Crystals that contain oxygen: density and mean nearest-neighbour distance

Below you'll find 14 crystals that contain oxygen with their density and mean nearest-neighbour distance. These are calculated values. The method was CHGNet 0.3.0, run in the chgnet package. Unlike the other columns, the mean atomic mass is fixed by the formula.

```
crystal                mean atomic mass (u)  density (g/cm³)  mean nearest-neighbour distance (Å)
Ba2Fe2H2Se2O (I4/mmm)                  62.5              5.4                                 2.49
GdO (zinc blende)                      86.6              7.4                                 2.32
LaSO (Cmce)                            62.3              5.3                                 2.30
SrHfO3 (Imma)                          62.8              7.5                                 2.18
Ba2MgWO6 (Fm-3m)                       57.9              6.9                                 2.17
La2TiCoO6 (Fm-3m)                      48.1              6.5                                 2.12
LiTiO2 (R3m)                           21.7              3.8                                 2.06
Na2TaNbO6 (R3)                         41.6              5.6                                 2.03
MgZn4Cd3O8 (P3m1)                      46.9              5.5                                 2.03
HfTi2WO8 (Cmmm)                        48.8              7.0                                 2.00
RuWO5 (Amm2)                           52.1              6.4                                 1.91
MgSiO3 (Pnma)                          20.1              4.0                                 1.85
GeO2 (C2)                              34.9              2.9                                 1.76
TiSiO4 (F-43m)                         23.3              1.9                                 1.66
```

Crystals with a higher mean atomic mass mostly have a larger mean nearest-neighbour distance as well. It is a tendency, not a strict rule. Against this, RuWO5 has a higher mean atomic mass than LiTiO2 (52.1 u against 21.7 u). Its mean nearest-neighbour distance, 1.91 Å, is smaller than that of LiTiO2, 2.06 Å.